For 13 films that contain oxygen I computed the surface energy and minimum direct gap with r2SCAN+D4 in the unnamed code, and the results are collected in the table below.

| crystal | crystal structure | film | surface energy (J/m²) | minimum direct gap (eV) |
|---|---|---|---|---|
| Li3Al2GaO6(010) | C2/m | 4.3 Å | 2.5 | 3.07 |
| LaAlO3(11-20) | R-3c | 10.7 Å | 1.7 | 4.28 |
| SrZnO2(010) | Pnma | 8.3 Å | 1.6 | 2.01 |
| MgO(11-20) | wurtzite | 8.3 Å | 1.6 | 3.73 |
| Th2CeO6(001) | Immm | 5.8 Å | 1.6 | 1.78 |
| Ga2O3(11-20) | R-3 | 7.6 Å | 1.6 | 2.82 |
| In2O3(0001) | R-3c | 4.8 Å | 1.5 | 1.66 |
| GaCuO2(11-20) | R-3m | 4.5 Å | 1.5 | 0.88 |
| ThSiO4(100) | I4_1/amd | 10.7 Å | 1.0 | 5.12 |
| LaBiTeO2(100) | I4mm | 8.1 Å | 0.9 | 1.80 |
| Ba2Sr2P2O(100) | I4/mmm | 9.6 Å | 0.8 | 0.92 |
| SiO2(101) | P4_12_12 | 12.3 Å | 0.8 | 6.61 |
| ZnHgO2(11-20) | P3m1 | 5.1 Å | 0.6 | 1.96 |

The surface energy spans from 0.6 J/m² for ZnHgO2(11-20) up to 2.5 J/m² for Li3Al2GaO6(010). Sorting by surface energy tells little about the minimum direct gap here, as the two do not appear to be related. Averaged over the 3 entries that contain gallium, the surface energy is 1.9 J/m², while the remaining crystals average 1.2 J/m².